**Calculated band gap, density and volume per atom for crystals that contain selenium**

Below are the band gap, density and volume per atom of 16 crystals that contain selenium. None of these numbers are measured. They come from r2SCAN+rVV10 calculations done in the unnamed plane-wave code. The mean atomic mass column comes from the chemical formula alone, not from the calculations.

| crystal | structure | band gap (eV) | mean atomic mass (u) | density (g/cm³) | volume per atom (Å³) |
|---|---|---|---|---|---|
| TaPtSe2S2 | C2/m | 0.000 | 99.68 | 7.63 | 21.7 |
| TaCoTe2Se2 | P-6m2 | 0.000 | 108.84 | 7.97 | 22.7 |
| Re2Sn2Te7Se | P3m1 | 0.000 | 131.83 | 7.88 | 27.8 |
| NaAuSe | P4/nmm | 0.000 | 99.64 | 7.92 | 20.9 |
| PtWSe4 | P2/m | 0.000 | 115.80 | 8.82 | 21.8 |
| Sn4Se3S | Pmmm | 0.000 | 92.98 | 5.90 | 26.2 |
| Sn3Pb3TeSe2S3 | Cm | 0.328 | 113.29 | 6.83 | 27.5 |
| In4Se3S3 | P2/m | 0.488 | 79.24 | 5.41 | 24.3 |
| MgSnSe2 | P4/nmm | 0.493 | 75.24 | 4.33 | 28.9 |
| ZrHf2Se6 | P-3m1 | 0.673 | 102.45 | 6.71 | 25.4 |
| WMo3Se8 | P-6m2 | 0.983 | 91.95 | 7.39 | 20.7 |
| GeSnSe2 | Pmc2_1 | 0.994 | 87.32 | 5.71 | 25.4 |
| LaBiSe2O | P4/nmm | 0.997 | 104.37 | 6.97 | 24.9 |
| Mg2Zn3CdSe3S3 | P31m | 1.942 | 57.52 | 4.18 | 22.8 |
| ZnBe3TeSe2S | Cm | 2.104 | 51.25 | 4.50 | 18.9 |
| Se2C | Pbcn | 2.215 | 56.65 | 3.24 | 29.0 |

Crystals with a higher mean atomic mass tend to have a higher density as well, though this is a tendency rather than a strict rule. Sn3Pb3TeSe2S3 and NaAuSe are a case where the trend breaks. Although Sn3Pb3TeSe2S3 has the higher mean atomic mass, at 113.29 u versus 99.64 u, its density is lower, at 6.83 g/cm³ versus 7.92 g/cm³. Sn3Pb3TeSe2S3 ends up less dense even though its atoms weigh more on average. They are simply spread out more, with a volume per atom of 27.5 Å³ against 20.9 Å³ for NaAuSe. Because density is mean atomic mass over volume per atom, this is enough to put Sn3Pb3TeSe2S3 below NaAuSe. Looking at the density, the range runs from 3.24 g/cm³ for Se2C up to 8.82 g/cm³ for PtWSe4.